## The minimum direct gap, density and volume per atom of crystals of two elements

Calculations with AM05 in SIESTA provide the minimum direct gap, density and volume per atom of 8 crystals of two elements, which are set out in the table below.

```json
[
  {"crystal": "GeS (R3m)", "minimum direct gap (eV)": 0.3, "density (g/cm³)": 4.4, "volume per atom (Å³)": 19.902},
  {"crystal": "In2O3 (P3_121)", "minimum direct gap (eV)": 0.3, "density (g/cm³)": 7.3, "volume per atom (Å³)": 12.547},
  {"crystal": "Si7Ge9 (Cm)", "minimum direct gap (eV)": 0.6, "density (g/cm³)": 4.0, "volume per atom (Å³)": 21.928},
  {"crystal": "CdS (P6_3mc)", "minimum direct gap (eV)": 1.3, "density (g/cm³)": 4.9, "volume per atom (Å³)": 24.707},
  {"crystal": "BSb (wurtzite)", "minimum direct gap (eV)": 1.4, "density (g/cm³)": 6.1, "volume per atom (Å³)": 18.170},
  {"crystal": "BaTe (rock salt)", "minimum direct gap (eV)": 2.4, "density (g/cm³)": 5.2, "volume per atom (Å³)": 42.583},
  {"crystal": "TiO2 (Pbcn)", "minimum direct gap (eV)": 2.7, "density (g/cm³)": 4.3, "volume per atom (Å³)": 10.199},
  {"crystal": "CsF (rock salt)", "minimum direct gap (eV)": 5.8, "density (g/cm³)": 4.6, "volume per atom (Å³)": 27.516}
]
```

The density offers little guidance as to the minimum direct gap here, since the two show no clear connection across the table. Within this set, In2O3 has the highest density, at 7.3 g/cm³, whereas Si7Ge9 has the lowest density, at 4.0 g/cm³.